### Antimony-doped crystals that contain oxygen: change in volume per atom, substitution energy and distance to the site's neighbours

This data set holds 8 antimony-doped crystals that contain oxygen with their change in volume per atom, substitution energy and distance to the site's neighbours, all calculated with PET-OMat-S using UPET 0.3.1.

```
crystal	crystal structure	defect	change in volume (%)	substitution energy (eV)	mean distance to neighbours (Å)
Cd2SiGeO6	R3	Sb-doped, cell of 40 atoms	3.70	4.1	2.022
ZrHfGe2O8	I-4	Sb-doped, cell of 24 atoms	3.53	2.4	2.012
NaSn2BiO6	R3	Sb-doped, cell of 30 atoms	0.91	1.2	2.081
GeSnO4	Cmmm	Sb-doped, cell of 24 atoms	4.24	1.0	2.037
BaSnO3	cubic perovskite	Sb-doped, cell of 35 atoms	0.23	0.6	2.039
Sr3SnO	Pm-3m	Sb-doped, cell of 35 atoms	-0.22	-0.5	3.696
La2CuO4	I4/mmm	Sb-doped, cell of 35 atoms	2.28	-0.7	2.124
Ca3GeO	Imma	Sb-doped, cell of 30 atoms	1.03	-0.7	3.426
```

Averaged over the 4 crystals that contain germanium, the substitution energy was 1.7 eV. For the remaining crystals the mean was 0.1 eV. In most pairs of crystals, the one with the higher substitution energy had the smaller distance to the site's neighbours. Sb-doped Sr3SnO and Sb-doped La2CuO4 did not fit this. The substitution energy of Sb-doped Sr3SnO was higher (−0.5 eV against −0.7 eV), but its distance to the site's neighbours, 3.696 Å, was larger than the 2.124 Å of Sb-doped La2CuO4. Each defect was neutral, and its energy was referenced to the pure elements with which atoms were exchanged.